Values of density of states near the Fermi level and density in crystals that contain arsenic

The table lists the density of states near the Fermi level and density of 17 crystals that contain arsenic, calculated with rev-vdW-DF2 in Quantum ESPRESSO 7.5.

\begin{tabular}{lrr}
\hline
crystal & DOS within 0.2 eV of the Fermi level (states/eV per atom) & density (g/cm³) \\
\hline
Al2B2AsN3 (Pmm2) & 0.228 & 3.3 \\
Al2B2AsN3 (P3m1) & 0.079 & 3.8 \\
CaZnGeAs2 (P-6m2) & 0.107 & 4.4 \\
GaBAsN (P3m1) & 0.218 & 4.9 \\
AlAuAsCl (P3m1) & 0.412 & 5.1 \\
Al2In2AsN3 (P3m1) & 0.100 & 5.2 \\
Fe2AsPSe6 (Cm) & 0.728 & 5.5 \\
NiAsSe3 (C2/m) & 0.594 & 5.8 \\
BSbAs2 (P-3m1) & 0.366 & 6.0 \\
Mn2AsP2 (P6\_3/mmc) & 0.725 & 6.3 \\
CdPbAsCl (P3m1) & 0.232 & 6.5 \\
NbGe2AsTe5 (P3m1) & 0.509 & 6.5 \\
TlAuAsCl (P3m1) & 0.559 & 6.8 \\
CoAuAs4 (C2/m) & 0.530 & 8.4 \\
WAsBr (P-6m2) & 0.758 & 9.4 \\
TaAs (P6\_3/mmc) & 0.558 & 9.8 \\
WAsI (P-6m2) & 0.870 & 9.9 \\
\hline
\end{tabular}

Of all entries, the highest density of states near the Fermi level belongs to WAsI (0.870 states/eV per atom) and the lowest density of states near the Fermi level to Al2B2AsN3 (P3m1) (0.079 states/eV per atom). Where the density is higher, the density of states near the Fermi level is usually higher too. Take CoAuAs4 and Fe2AsPSe6. The density of CoAuAs4 is higher, 8.4 g/cm³ against 5.5 g/cm³, but its density of states near the Fermi level, 0.530 states/eV per atom, is lower than that of Fe2AsPSe6, 0.728 states/eV per atom. The mean density of states near the Fermi level is 0.156 states/eV per atom for the 4 crystals that contain nitrogen and 0.534 states/eV per atom for all other crystals in the table. The results say nothing about whether all of these crystals can be produced, and some are purely hypothetical.